This table gives calculated values of the gap between filled and empty levels and maximum atomic spin moment for 7 point defects in crystals that contain lead. All values come from HSE06 calculations run in the unnamed plane-wave code. Before these calculations, the structures had been relaxed with another method, PBE.

| crystal | crystal structure | defect | gap between filled and empty levels (eV) | max. spin moment of an atom (μB) |
|---|---|---|---|---|
| Fe2PbAs2H2O10 | C2/m | 25% Pt | 0.00 | 3.987 |
| Ba2TiPbO6 | P4mm | Ti vacancy, cell of 39 atoms | 0.00 | 0.882 |
| PbTiO3 | Cmm2 | N-doped, −2.4% biaxial strain in the (110) plane, cell of 40 atoms | 1.35 | 0.589 |
| ZrTi2Pb3O9 | P4mm | Au-doped, cell of 30 atoms | 1.83 | 0.511 |
| PbBr2 | – | 11.1% Sb, sheet | 0.46 | 0.294 |
| PbSbClO2 | Cmcm | In-doped, cell of 30 atoms | 1.42 | 0.202 |
| HfTiPb2O6 | P4mm | In-doped, cell of 30 atoms | 1.40 | 0.195 |

Crystals with a larger gap between filled and empty levels tend to have a smaller maximum atomic spin moment. One exception is Au-doped ZrTi2Pb3O9, whose gap between filled and empty levels of 1.83 eV is larger than the 1.40 eV of In-doped HfTiPb2O6, whilst its maximum atomic spin moment, 0.511 μB, is larger than 0.195 μB.